The table lists the density of states near the Fermi level and volume per atom of 7 crystals of space group I4/mmm that contain arsenic, calculated with PBE+D3(BJ) in VASP. Mean atomic masses come from the chemical formulas, not from the calculations.

```
crystal   DOS within 0.2 eV of the Fermi level (states/eV per atom)  mean atomic mass (u)  volume per atom (Å³)
NbAs2                                                          0.46                    81                16.229
MoAs2                                                          0.68                    82                15.689
PdAs2                                                          0.41                    85                16.984
TaAs2                                                          0.43                   110                16.297
WAs2                                                           0.63                   111                17.406
PtAs2                                                          0.45                   115                17.405
CaHg2As2                                                       0.45                   118                25.064
```

As a rule, the volume per atom is larger where the mean atomic mass is higher, with some exceptions. MoAs2 runs against this: its mean atomic mass is higher than that of NbAs2 (82 u against 81 u), yet its volume per atom is smaller (15.689 Å³ against 16.229 Å³). The volume per atom ranges from 15.689 Å³ for MoAs2 to 25.064 Å³ for CaHg2As2.